Below are the mean nearest-neighbour distance and Young's modulus of 13 crystals that contain indium, all calculated with PBE in VASP.

```
crystal,mean nearest-neighbour distance (Å),Young's modulus (GPa)
Sc4InN5 (I4/mmm),2.2433,324.8
Y3In2N5 (R-3m),2.4067,210.1
YAlIn2N4 (P3m1),2.0850,118.7
Al3Ga2InP6 (Cm),2.3929,113.2
Al2GaIn2P5 (Cm),2.4190,102.0
Al3InAs4 (P-43m),2.5122,89.4
Ga3InSb2As2 (Amm2),2.5947,71.9
Al3InSb3As (R3m),2.6209,70.2
InAs (Pa-3),2.6521,63.7
InCuSeS (Cc),2.4042,61.0
InSe (Pnnm),2.6747,32.8
KInSn (half-Heusler),3.2405,29.1
CsRbInAgCl6 (F-43m),2.8175,23.6
```

- KInSn has the largest mean nearest-neighbour distance in the table, at 3.2405 Å, and YAlIn2N4 the smallest, at 2.0850 Å.
- Broadly speaking, a crystal with a larger mean nearest-neighbour distance has a lower Young's modulus, but the pattern is not strict.
- Compare Al3InAs4 with InCuSeS. The mean nearest-neighbour distance of Al3InAs4 is larger (2.5122 Å against 2.4042 Å), and still its Young's modulus of 89.4 GPa is higher than that of InCuSeS, which is 61.0 GPa.
- Y3In2N5 and InCuSeS have nearly the same mean nearest-neighbour distance (2.4067 Å and 2.4042 Å), but clearly different values of the Young's modulus: 210.1 GPa against 61.0 GPa.